Density and maximum zone-centre phonon frequency without LO shift of crystals that contain nitrogen

Listed here are 6 crystals that contain nitrogen with their density and maximum zone-centre phonon frequency without LO shift, calculated with PET-MAD-S 1.6 in UPET 0.3.1. The column for mean atomic mass is derived from the formula alone.

<table>
<tr><th>crystal</th><th>structure</th><th>density (g/cm³)</th><th>mean atomic mass (u)</th><th>max. phonon at Γ, no LO shift (cm⁻¹)</th></tr>
<tr><td>Zr4Mo2NO</td><td>P-3m1</td><td>7.559</td><td>73.4</td><td>448.41</td></tr>
<tr><td>Zr2TaC2N</td><td>I4/mmm</td><td>9.126</td><td>66.9</td><td>561.23</td></tr>
<tr><td>NbMo3C2N2</td><td>Pmm2</td><td>8.547</td><td>54.1</td><td>630.08</td></tr>
<tr><td>FeN</td><td>zinc blende</td><td>6.311</td><td>34.9</td><td>665.21</td></tr>
<tr><td>HfNb3N4</td><td>Pmm2</td><td>9.800</td><td>64.2</td><td>679.01</td></tr>
<tr><td>ScAlIn4N6</td><td>P3m1</td><td>5.868</td><td>51.3</td><td>760.36</td></tr>
</table>

The highest maximum zone-centre phonon frequency without LO shift in the table is that of ScAlIn4N6, 760.36 cm⁻¹. The lowest is that of Zr4Mo2NO, 448.41 cm⁻¹. The mean atomic mass tends to be lower in crystals whose maximum zone-centre phonon frequency without LO shift is higher. For HfNb3N4 and NbMo3C2N2 the order is not as expected. HfNb3N4 has a higher maximum zone-centre phonon frequency without LO shift (679.01 cm⁻¹ against 630.08 cm⁻¹) and a higher mean atomic mass (64.2 u against 54.1 u).